## Computed band gap, effective electron mass and mean nearest-neighbour distance for crystals of space group Aem2

What follows is a set of 7 crystals of space group Aem2, with the band gap, effective electron mass and mean nearest-neighbour distance of each worked out by calculation with PBE in VASP.

```
crystal       band gap (eV)  electron mass (mₑ)  mean nearest-neighbour distance (Å)
Al2GaBN4               3.02                 0.5                                1.735
ScAlGaBN4              2.81                 1.1                                1.754
Zn4TeSe2S              1.11                 0.1                                2.456
MgZnCd2Te4             1.07                 0.1                                2.761
Mg2ZnHgTe3Se           0.85                 0.1                                2.659
In2CdTe2Se2            0.65                 0.1                                2.710
MgZnCdHgTe4            0.61                 0.1                                2.748
```

As a loose trend, the mean nearest-neighbour distance is smaller in those crystals whose band gap is larger. The trend is not without exceptions. The band gap of MgZnCd2Te4 is larger than that of In2CdTe2Se2, 1.07 eV compared with 0.65 eV, but the mean nearest-neighbour distance of MgZnCd2Te4 is larger: 2.761 Å against 2.710 Å. Of all the crystals here, MgZnCd2Te4 has the largest mean nearest-neighbour distance, at 2.761 Å, and Al2GaBN4 the smallest mean nearest-neighbour distance, at 1.735 Å.